### Bulk modulus, mean nearest-neighbour distance and longitudinal speed of sound of crystals that contain germanium

For 15 crystals that contain germanium, bulk modulus, mean nearest-neighbour distance and longitudinal speed of sound were calculated with PET-OMat-S+D3(BJ), using UPET. The table gives the results.

\begin{tabular}{lrrrr}
\hline
crystal & structure & bulk modulus (GPa) & mean nearest-neighbour distance (Å) & longitudinal speed of sound (km/s) \\
\hline
SiGeSn2 & R3m & 51.05 & 2.6169 & 4.328 \\
Mg2Ge2SbAs3 & C2 & 52.08 & 2.5072 & 4.368 \\
SrAlGeH & P3m1 & 52.74 & 2.1200 & 5.175 \\
MgGeAs2 & Pna2\_1 & 56.67 & 2.4723 & 4.644 \\
Zr3Ge3N8 & R3 & 57.52 & 1.8990 & 4.805 \\
Cd2GeSnP4 & P1 & 63.82 & 2.3986 & 4.661 \\
Hf5GeN8 & Pm & 138.39 & 1.9994 & 4.870 \\
TiPdGe & half-Heusler & 153.43 & 2.5512 & 5.551 \\
Zr3Si6Ge3N16 & P1 & 154.53 & 1.7742 & 7.677 \\
Hf3Si6Ge3N16 & P1 & 157.26 & 1.7727 & 6.816 \\
HfPtGe & half-Heusler & 170.01 & 2.6506 & 4.396 \\
Si4GeSnN8 & Pm & 183.75 & 1.7605 & 8.229 \\
Ge3N4 & I-43d & 186.58 & 1.8528 & 7.447 \\
Hf5GeN8 & R-3m & 210.26 & 2.0805 & 5.545 \\
Si5GeN8 & I-4 & 246.07 & 1.7481 & 10.634 \\
\hline
\end{tabular}

Crystals with a higher bulk modulus mostly have a higher longitudinal speed of sound as well. The tendency does not always hold. For HfPtGe, the bulk modulus is higher than for SrAlGeH (170.01 GPa against 52.74 GPa), and still its longitudinal speed of sound is lower (4.396 km/s against 5.175 km/s).